**Defect formation energy and maximum shift of a host atom of point defects in crystals that contain boron**

The table lists the defect formation energy and maximum shift of a host atom of 13 point defects in crystals that contain boron, calculated with MACE-MPA-0 in MACE.

```
crystal,crystal structure,defect,defect formation energy (eV),max. shift of a host atom (Å)
Ga5BP6,P3m1,"B-on-Ga antisite (site 2 of 5), cell of 36 atoms",1.240,0.298
GaBSb2,R3m,"Sb-on-Ga antisite, cell of 28 atoms",0.773,0.241
AlBP2,Pm,"P vacancy (site 4 of 6), cell of 23 atoms",1.686,0.894
AlPd6BBi,P-6,"B interstitial, cell of 28 atoms",0.326,0.835
AlGaB4N6,Cm,"N vacancy (site 4 of 6), cell of 35 atoms",4.130,0.601
BP,zinc blende,"P-on-B antisite, cell of 32 atoms",2.780,0.185
MgScB4,Pmmm,"Sc-on-Mg antisite, cell of 24 atoms",-2.126,0.016
Al2GaBP3N,Amm2,"O interstitial, cell of 33 atoms",-2.643,0.574
Mg3Ni20B6,Fm-3m,"Mg-on-Ni antisite (3-fold site), cell of 29 atoms",0.705,0.237
B3P2N,Imm2,"P-on-B antisite (next to 2 N), cell of 30 atoms",1.198,0.182
Al2GaB2As5,Imm2,"As-on-Al antisite (site 2 of 2), cell of 50 atoms",1.604,0.087
Ga4BSb2As3,R3m,"H interstitial, cell of 41 atoms",0.059,0.556
In2BAsP2,I-4m2,"In-on-As antisite, cell of 30 atoms",0.831,0.404
```

The maximum shift of a host atom is largest for the P vacancy in AlBP2, at 0.894 Å, and smallest for the Sc-on-Mg antisite in MgScB4, at 0.016 Å. Sorting by maximum shift of a host atom gives no clear order in defect formation energy. The 5 crystals that contain aluminium average 0.598 Å in maximum shift of a host atom, the others 0.265 Å.